Results for films that contain oxygen: surface energy and mean nearest-neighbour distance

For 8 films that contain oxygen we calculated surface energy and mean nearest-neighbour distance with MACE-MPA-0, using MACE, and collected the results in the table.

| crystal | crystal structure | film | surface energy (J/m²) | mean nearest-neighbour distance (Å) |
|---|---|---|---|---|
| SiGeO4(001) | P2/c | 4.7 Å | 0.617 | 1.650 |
| TiRuO4(100) | P-42_1m | 4.6 Å | 0.923 | 1.857 |
| AlGaO3(11-20) | R-3 | 9.9 Å | 1.557 | 1.863 |
| TiNbO4(010) | Cmmm | 6.8 Å | 0.429 | 1.928 |
| AlInCO(11-20) | P3m1 | 5.1 Å | 0.994 | 1.949 |
| BaWO4(001) | I4_1/a | 12.5 Å | 0.410 | 1.981 |
| HfO2(001) | P2_1/c | 5.3 Å | 0.981 | 1.984 |
| In2O3(0001) | R-3c | 9.8 Å | 1.134 | 2.103 |

The highest surface energy in the table belongs to AlGaO3(11-20), at 1.557 J/m². At the other end is BaWO4(001), with 0.410 J/m². In this table, the surface energy and the mean nearest-neighbour distance are not related in any clear way.